A table of transverse speed of sound and entropy at 298 K for crystals of space group P6_3/mmc

We calculated the transverse speed of sound and entropy at 298 K of 16 crystals of space group P6_3/mmc using PBEsol as implemented in VASP. The table below collects the values.

| crystal | transverse speed of sound (km/s) | entropy at 298 K (J/(K·mol of atoms)) |
|---|---|---|
| Li2CuAs | 3.1 | 27.6 |
| K3Bi | 1.4 | 53.8 |
| RbAuTe | 1.5 | 52.8 |
| SrLiP | 3.5 | 29.2 |
| Li3Sb | 2.9 | 27.8 |
| BaNa2 | 1.6 | 50.8 |
| ScOs2 | 2.2 | 35.7 |
| Li2CuSb | 2.6 | 31.4 |
| BaAuSb | 1.9 | 49.4 |
| KLiTe | 2.1 | 39.4 |
| Hf3Be | 1.9 | 37.5 |
| K3P | 2.0 | 45.6 |
| Cu | 2.5 | 31.6 |
| TiN | 4.7 | 14.6 |
| SrAgP | 2.7 | 37.6 |
| Rh | 3.5 | 31.4 |

Crystals with a higher transverse speed of sound mostly had a lower entropy at 298 K. Not every pair followed this tendency. Rh had the higher transverse speed of sound (3.5 km/s against 2.9 km/s for Li3Sb), yet its entropy at 298 K was higher: 31.4 J/(K·mol of atoms) against 27.8 J/(K·mol of atoms). The transverse speed of sound ranged from 1.4 km/s for K3Bi to 4.7 km/s for TiN.